Using GPAW 26.7.0 with PBEsol, I calculated the ionisation energy and minimum direct gap of 12 films with (001) faces, as listed below.

| crystal | crystal structure | film | ionisation energy (eV) | minimum direct gap (eV) |
|---|---|---|---|---|
| CsReO4(001) | I4_1/amd | 11.0 Å | 7.45 | 4.314 |
| KF(001) | rock salt | 10.6 Å | 6.06 | 5.346 |
| RbCl(001) | rock salt | 13.1 Å | 6.05 | 4.809 |
| SnF2(001) | P2_12_12_1 | 12.3 Å | 5.70 | 4.046 |
| CsI(001) | rock salt | 3.8 Å | 5.37 | 3.932 |
| Si(001) | diamond | 8.2 Å, H-capped | 5.13 | 1.380 |
| Ge(001) | P4_32_12 | 8.8 Å, H-capped | 5.11 | 1.450 |
| ZnP2(001) | – | 14 Å, P at the surface | 5.07 | 1.736 |
| CaMgO4(001) | P2_1/c | 7.8 Å | 4.58 | 3.179 |
| SrH2(001) | Pnma | 14.4 Å | 4.19 | 3.014 |
| Ba2SnO4(001) | – | 13 Å, Ba at the surface | 3.80 | 2.584 |
| RbHgSe(001) | – | 7 Å, Rb at the surface | 2.87 | 1.169 |

Of all the crystals in the table, KF(001) came out with the largest minimum direct gap, 5.346 eV, while RbHgSe(001) came out with the smallest minimum direct gap, 1.169 eV. Crystals with a larger minimum direct gap mostly had a higher ionisation energy as well.

This did not hold for SrH2(001) compared with Si(001). With a larger minimum direct gap of 3.014 eV against 1.380 eV, SrH2(001) still had a lower ionisation energy, 4.19 eV against 5.13 eV. Another exception was CaMgO4(001). Its minimum direct gap of 3.179 eV was larger than the 1.450 eV of Ge(001), but its ionisation energy, 4.58 eV, was lower than the 5.11 eV of Ge(001).